The table below lists the ionisation energy and band gap of 10 films with (11-20) faces that contain tellurium, calculated with PBE in VASP 6.6.1.

```json
[
  {"crystal": "Ge2SnTe3(11-20)", "crystal structure": "–", "film": "13 Å, Sn at the surface", "ionisation energy (eV)": 4.10, "band gap (eV)": 0.2},
  {"crystal": "SnPb4Te2Se3(11-20)", "crystal structure": "R3m", "film": "8.9 Å", "ionisation energy (eV)": 4.70, "band gap (eV)": 1.0},
  {"crystal": "Cd5Te2Se2S(11-20)", "crystal structure": "R3m", "film": "8.9 Å", "ionisation energy (eV)": 5.56, "band gap (eV)": 1.3},
  {"crystal": "MnZnTeO(11-20)", "crystal structure": "P3m1", "film": "7.8 Å", "ionisation energy (eV)": 4.79, "band gap (eV)": 0.8},
  {"crystal": "MnCdTe2(11-20)", "crystal structure": "R3m", "film": "4.6 Å", "ionisation energy (eV)": 4.78, "band gap (eV)": 0.7},
  {"crystal": "CdTe(11-20)", "crystal structure": "wurtzite", "film": "14.0 Å", "ionisation energy (eV)": 5.35, "band gap (eV)": 1.3},
  {"crystal": "MgZnTe2(11-20)", "crystal structure": "P3m1", "film": "13.4 Å", "ionisation energy (eV)": 5.52, "band gap (eV)": 1.9},
  {"crystal": "ZnCd3Te2Se2(11-20)", "crystal structure": "P3m1", "film": "6.7 Å", "ionisation energy (eV)": 5.60, "band gap (eV)": 1.7},
  {"crystal": "GaInTe2(11-20)", "crystal structure": "R-3m", "film": "4.3 Å", "ionisation energy (eV)": 5.31, "band gap (eV)": 0.6},
  {"crystal": "MgZn2Te3(11-20)", "crystal structure": "P3m1", "film": "8.9 Å", "ionisation energy (eV)": 5.43, "band gap (eV)": 1.9}
]
```

A mean band gap of 1.6 eV is obtained for the 4 crystals that contain zinc, compared with 0.8 eV for the others. Band gap and ionisation energy follow each other loosely: the crystals with a larger band gap are mostly those with a higher ionisation energy. Exceptions exist, such as SnPb4Te2Se3(11-20) compared with GaInTe2(11-20). The band gap of SnPb4Te2Se3(11-20) (1.0 eV) is larger than that of GaInTe2(11-20) (0.6 eV), but its ionisation energy (4.70 eV) is lower than 5.31 eV.